Calculated mean nearest-neighbour distance and density of crystals that contain titanium

None of the numbers below were measured. The mean nearest-neighbour distance and density of these 7 crystals that contain titanium were calculated with PBE in CP2K 2026.2. The average atomic mass comes from the chemical formula rather than from the calculations.

```
crystal	structure	mean nearest-neighbour distance (Å)	density (g/cm³)	mean atomic mass (u)
TiIrO4	P2_1/c	1.9960	8.5	51
Ti3Mo2N5	Immm	2.1051	6.8	41
Ti2TaVSi4Ge4	C222	2.5722	6.8	61
BaSrTi2O6	Imm2	2.0605	5.4	42
TiVSi2	Pmm2	2.5944	4.6	39
ZrTiSi4	Pmmn	2.5447	4.5	42
Ti3Al	Cu3Au type	2.8651	4.3	43
```

Ti3Al has the largest mean nearest-neighbour distance in the table, at 2.8651 Å, and TiIrO4 the smallest, at 1.9960 Å. A larger mean nearest-neighbour distance mostly comes with a lower density. Not every crystal fits. Ti2TaVSi4Ge4 has a mean nearest-neighbour distance of 2.5722 Å and BaSrTi2O6 one of 2.0605 Å, so the mean nearest-neighbour distance of Ti2TaVSi4Ge4 is larger. Yet the density of Ti2TaVSi4Ge4 is higher: 6.8 g/cm³ against 5.4 g/cm³.